## Computed density, effective hole mass and band gap across crystals that contain aluminium

The table lists the density, effective hole mass and band gap of 8 crystals that contain aluminium, calculated with r2SCAN in VASP. Whether all of these crystals can be made is not settled by such calculations. Some of them exist only on paper.

```
crystal           density (g/cm³)  hole mass (mₑ)  band gap (eV)
ScAl2BiO6 (R3)              6.460           1.641            3.5
AlGaTlP3 (P3m1)             4.843           0.203            0.9
GaAl3N4 (P-43m)             4.027           0.642            4.0
ScAl2GaN4 (P3m1)            4.005           0.693            3.3
Al5GaAs6 (Pmm2)             3.962           0.244            1.8
SrAl2C2 (P-3m1)             3.894           0.458            0.7
Al2InAsP2 (P3m1)            3.687           0.292            1.7
Al5GaP6 (Cm)                2.643           0.339            1.9
```

The effective hole mass mostly increases with the band gap, so a larger band gap usually means a larger effective hole mass. Al5GaAs6 and SrAl2C2 run against this tendency. Al5GaAs6 has the larger band gap of the two (1.8 eV against 0.7 eV), yet its effective hole mass is smaller (0.244 mₑ against 0.458 mₑ).